# Density and formation energy of crystals that contain mercury

In the following table, 7 crystals that contain mercury are compared by their density and formation energy. These values come from calculations with PET-MAD-S 1.6 in UPET 0.3.1. Unlike the other columns, the mean atomic mass was not calculated in the runs but simply worked out from the formula.

```
crystal	structure	mean atomic mass (u)	density (g/cm³)	formation energy (eV/atom)
Zn4HgS5	R3m	62	5.0	-0.8412
Zn2Hg3PbS6	P3m1	94	6.3	-0.4852
MgHgSe2	R-3m	96	7.1	-0.7159
Cd4HgSe5	P3m1	105	6.0	-0.6627
ZnHgTeS	P3m1	106	6.5	-0.4529
Hg2SeS	Pmc2_1	128	7.6	-0.2384
AuHg2Bi	F-43m	202	14.0	0.2132
```

As a rough trend, the formation energy is higher for crystals whose mean atomic mass is higher. An exception is MgHgSe2: its mean atomic mass is higher than that of Zn2Hg3PbS6 (96 u against 94 u), yet its formation energy is lower (−0.7159 eV/atom against −0.4852 eV/atom). Of the crystals in the table, AuHg2Bi has the highest formation energy, at 0.2132 eV/atom, and Zn4HgS5 has the lowest formation energy, at −0.8412 eV/atom.